# A table of volume per atom and density for crystals of space group I4_122

I calculated the volume per atom and density of 8 crystals of space group I4_122 with PBE. The program used was VASP. The results are collected in the table. The mean atomic mass is not a calculated result. It follows directly from the chemical formula.

```
crystal  mean atomic mass (u)  volume per atom (Å³)  density (g/cm³)
Al                      26.98                  22.3              2.0
ScH2                    15.66                  12.2              2.1
SiO2                    20.03                  15.2              2.2
BC                      11.41                   8.6              2.2
Si                      28.09                  18.0              2.6
P                       30.97                  15.1              3.4
GaAs2                   73.19                  25.1              4.8
Ge                      72.63                  21.8              5.5
```

The largest volume per atom in the table belongs to GaAs2 (25.1 Å³). The smallest volume per atom belongs to BC (8.6 Å³). Most crystals with a higher mean atomic mass also show a larger volume per atom. This does not have to hold for every pair. One exception can be seen when P is compared with Al. P has the higher mean atomic mass, 30.97 u against 26.98 u. But its volume per atom is smaller, 15.1 Å³ against 22.3 Å³.